### Results for crystals that contain tellurium: maximum zone-centre phonon frequency without LO shift and mean nearest-neighbour distance

All values below come from MACE-MPA-0 calculations in MACE and give the maximum zone-centre phonon frequency without LO shift and mean nearest-neighbour distance of 10 crystals that contain tellurium.

| crystal | max. phonon at Γ, no LO shift (cm⁻¹) | mean nearest-neighbour distance (Å) |
|---|---|---|
| La2HfTe2N2 (P-6m2) | 479.2 | 2.579 |
| Ge2Te6C (C222) | 400.0 | 2.429 |
| Hf2Ge2TeO (P4mm) | 348.1 | 2.619 |
| Cr2FeTe4 (spinel) | 240.8 | 2.646 |
| Sr2TaAlTe6 (C2/m) | 229.9 | 2.882 |
| KLiTe2 (P6_3/mmc) | 206.1 | 3.069 |
| CeTeO (half-Heusler) | 177.2 | 2.947 |
| MnGe3Te4 (Cmmm) | 161.3 | 2.957 |
| ZnPb3Te2S2 (P4/mmm) | 153.3 | 3.032 |
| BiTe (rock salt) | 58.5 | 3.252 |

Of all entries, La2HfTe2N2 has the highest maximum zone-centre phonon frequency without LO shift, 479.2 cm⁻¹, and BiTe the lowest, 58.5 cm⁻¹. As a rule, where the maximum zone-centre phonon frequency without LO shift is higher, the mean nearest-neighbour distance is smaller. Not every pair follows the rule. The maximum zone-centre phonon frequency without LO shift of KLiTe2 is higher than that of MnGe3Te4, 206.1 cm⁻¹ against 161.3 cm⁻¹, yet its mean nearest-neighbour distance, 3.069 Å, is larger than that of MnGe3Te4, 2.957 Å.